## Crystals that contain bromine: density, band gap and maximum zone-centre phonon frequency without LO shift

The density, band gap and maximum zone-centre phonon frequency without LO shift of 9 crystals that contain bromine were computed with rev-vdW-DF2 in VASP. The table collects the results.

```json
[
  {"crystal": "KSn2AsBr2", "structure": "P-6m2", "density (g/cm³)": 4.579, "band gap (eV)": 0.000, "max. phonon at Γ, no LO shift (cm⁻¹)": 159.05},
  {"crystal": "LiBr", "structure": "I4/mmm", "density (g/cm³)": 2.983, "band gap (eV)": 4.440, "max. phonon at Γ, no LO shift (cm⁻¹)": 257.87},
  {"crystal": "CrSBr", "structure": "Pmmn", "density (g/cm³)": 4.116, "band gap (eV)": 0.256, "max. phonon at Γ, no LO shift (cm⁻¹)": 353.10},
  {"crystal": "MnBr2", "structure": "CdI2 type", "density (g/cm³)": 4.505, "band gap (eV)": 1.264, "max. phonon at Γ, no LO shift (cm⁻¹)": 206.51},
  {"crystal": "FeBr2", "structure": "rutile", "density (g/cm³)": 4.914, "band gap (eV)": 0.000, "max. phonon at Γ, no LO shift (cm⁻¹)": 193.00},
  {"crystal": "Ge3I4Br2", "structure": "P-3m1", "density (g/cm³)": 4.840, "band gap (eV)": 1.177, "max. phonon at Γ, no LO shift (cm⁻¹)": 188.93},
  {"crystal": "CdBr2", "structure": "R-3m", "density (g/cm³)": 5.172, "band gap (eV)": 2.553, "max. phonon at Γ, no LO shift (cm⁻¹)": 159.31},
  {"crystal": "HgBr2", "structure": "P4_2/nmc", "density (g/cm³)": 6.001, "band gap (eV)": 1.142, "max. phonon at Γ, no LO shift (cm⁻¹)": 160.65},
  {"crystal": "GaSBr", "structure": "Pmmn", "density (g/cm³)": 4.361, "band gap (eV)": 1.357, "max. phonon at Γ, no LO shift (cm⁻¹)": 324.44}
]
```

The density ranges from 2.983 g/cm³ for LiBr to 6.001 g/cm³ for HgBr2. Where the maximum zone-centre phonon frequency without LO shift is higher, the density is usually lower. The tendency does not hold for FeBr2 and KSn2AsBr2. Although the maximum zone-centre phonon frequency without LO shift of FeBr2 is higher (193.00 cm⁻¹ against 159.05 cm⁻¹), its density is higher (4.914 g/cm³ against 4.579 g/cm³). The maximum zone-centre phonon frequency without LO shift of KSn2AsBr2 (159.05 cm⁻¹) is close to that of HgBr2 (160.65 cm⁻¹). The density, however, is 4.579 g/cm³ for KSn2AsBr2 and 6.001 g/cm³ for HgBr2.